We calculate the lattice parameter a, maximum atomic spin moment and Fermi velocity of 11 crystals of the CsCl type with PBE, using GPAW, and collect the values in the table below.

```
crystal	a (Å)	max. spin moment of an atom (μB)	mean Fermi velocity (×10⁵ m/s)
MnPt	3.125	3.821	6.3
MnHg	3.303	3.700	4.4
ZrCo	3.195	1.056	4.1
MnRh	3.039	3.403	4.0
MnCd	3.285	3.591	3.8
FeRu	2.960	2.492	3.6
AlFe	2.883	0.748	3.0
FeRh	3.015	3.151	2.9
NiPd	2.986	0.839	2.9
RhRu	3.067	0.186	2.8
CeMg	3.844	0.722	0.8
```

- The highest Fermi velocity belongs to MnPt (6.3 ×10⁵ m/s), the lowest to CeMg (0.8 ×10⁵ m/s).
- Ranking the crystals by Fermi velocity and by maximum atomic spin moment gives broadly similar orders, with a higher Fermi velocity usually meaning a larger maximum atomic spin moment.
- Counter to this tendency, the maximum atomic spin moment of ZrCo (1.056 μB) is smaller than that of MnCd (3.591 μB), even though the Fermi velocity of ZrCo is higher (4.1 ×10⁵ m/s vs 3.8 ×10⁵ m/s).
- For the 4 crystals that contain manganese, the mean Fermi velocity comes to 4.6 ×10⁵ m/s. The remaining crystals average 2.9 ×10⁵ m/s.